# Calculated distance to the site's neighbours and change in volume per atom of point defects in crystals that contain zirconium

We calculated the distance to the site's neighbours and change in volume per atom of 13 point defects in crystals that contain zirconium with r2SCAN in the unnamed plane-wave code, and the table summarizes the results.

```
crystal     crystal structure                                         defect  mean distance to neighbours (Å)  change in volume (%)
Zr5Te4                   I4/m                      P-doped, cell of 27 atoms                           2.7111                 −0.99
ZrSiO4               I4_1/amd                                       12.5% Sc                           2.2302                  0.04
ZrSiS                  P4/nmm                                       12.5% Ga                           2.6863                  0.50
ZrCo6Ge6               P6/mmm                     Si-doped, cell of 39 atoms                           2.3611                 −0.50
ZrSe2                  P2_1/c                                         25% Nb                           2.6980                 −1.33
ZrAl3                  I4/mmm                     Pb-doped, cell of 40 atoms                           2.9869                  1.47
ZrTi3O8                    Pm                     Nb-doped, cell of 24 atoms                           1.9372                  3.31
BaZrO3                 I4/mcm                     Sc-doped, cell of 30 atoms                           2.1126                 −0.12
ZrTaC2                   R-3m                                        6.25% W                           2.2544                 −0.20
Zr2Ga                  I4/mcm                                         25% Ge                           2.8344                 −0.47
ZrHfTi2Si8               Amm2                     Al-doped, cell of 36 atoms                           2.6774                  0.35
ZrN                      Immm  25% Hf, +3% biaxial strain in the (110) plane                           2.2966                 −0.54
ZrSi2                    Cmcm                                       12.5% Ge                           2.7284                  1.08
```

Knowing the distance to the site's neighbours of a crystal in this table tells you little about its change in volume per atom. Of all the crystals listed, Pb-doped ZrAl3 has the largest distance to the site's neighbours, at 2.9869 Å. The smallest value belongs to Nb-doped ZrTi3O8, at 1.9372 Å.